**Calculated mean nearest-neighbour distance and formation energy for crystals that contain selenium**

The table below lists the mean nearest-neighbour distance and formation energy of 8 crystals that contain selenium, all calculated with PBE in GPAW.

| crystal | structure | mean nearest-neighbour distance (Å) | formation energy (eV/atom) |
|---|---|---|---|
| YTaSe4 | C2/c | 2.5848 | -1.10 |
| Na2Ga2SeS3 | Pm | 2.5074 | -0.55 |
| MgZn2CdSe4 | Pm | 2.5205 | -0.81 |
| FeCuSe2 | P3m1 | 2.3858 | -0.10 |
| Zn2BeSeS2 | P3m1 | 2.2579 | -0.79 |
| MgZnCdSe3 | P3m1 | 2.5519 | -0.85 |
| ScAlGa2Se6 | R3 | 2.5650 | -0.80 |
| BeCd2Te2Se | P3m1 | 2.5480 | -0.45 |

Among these crystals, FeCuSe2 has the highest formation energy (-0.10 eV/atom). The lowest value, -1.10 eV/atom, is found for YTaSe4. Next, compare mean nearest-neighbour distance and formation energy. In this table, a larger mean nearest-neighbour distance usually goes along with a lower formation energy. Not every pair follows it. Compare BeCd2Te2Se and Zn2BeSeS2: the mean nearest-neighbour distance of BeCd2Te2Se is 2.5480 Å, that of Zn2BeSeS2 is 2.2579 Å, but for the formation energy we find -0.45 eV/atom for BeCd2Te2Se and -0.79 eV/atom for Zn2BeSeS2, so the formation energy of BeCd2Te2Se is higher.